Calculated with CHGNet 0.3.0 in the chgnet package, the density and mean nearest-neighbour distance of 8 crystals that contain gallium are listed here. The mean atomic masses are fixed by the formulas and were not calculated.

<table>
<tr><th>crystal</th><th>structure</th><th>density (g/cm³)</th><th>mean nearest-neighbour distance (Å)</th><th>mean atomic mass (u)</th></tr>
<tr><td>GaAlP2</td><td>Pmc2_1</td><td>3.152</td><td>2.38</td><td>39.66</td></tr>
<tr><td>LiMg6GaO8</td><td>P4/mmm</td><td>3.805</td><td>2.05</td><td>21.91</td></tr>
<tr><td>AlGaB4N6</td><td>Pm</td><td>4.116</td><td>1.59</td><td>18.67</td></tr>
<tr><td>Al3GaO6</td><td>R3</td><td>4.533</td><td>1.88</td><td>24.67</td></tr>
<tr><td>GaBO3</td><td>R-3c</td><td>4.787</td><td>1.51</td><td>25.71</td></tr>
<tr><td>NbGaO4</td><td>C2/m</td><td>4.813</td><td>1.91</td><td>37.77</td></tr>
<tr><td>GaSb</td><td>zinc blende</td><td>5.298</td><td>2.69</td><td>95.74</td></tr>
<tr><td>Ga2GeTe4</td><td>I-4m2</td><td>6.136</td><td>2.80</td><td>103.21</td></tr>
</table>

Broadly, mean nearest-neighbour distance rises with mean atomic mass. The tendency fails for GaBO3 and LiMg6GaO8: mean atomic mass 25.71 u against 21.91 u, mean nearest-neighbour distance 1.51 Å against 2.05 Å. The crystal with the higher mean atomic mass, GaBO3, has the smaller mean nearest-neighbour distance. At the ends of the mean nearest-neighbour distance range stand GaBO3, with 1.51 Å, and Ga2GeTe4, with 2.80 Å.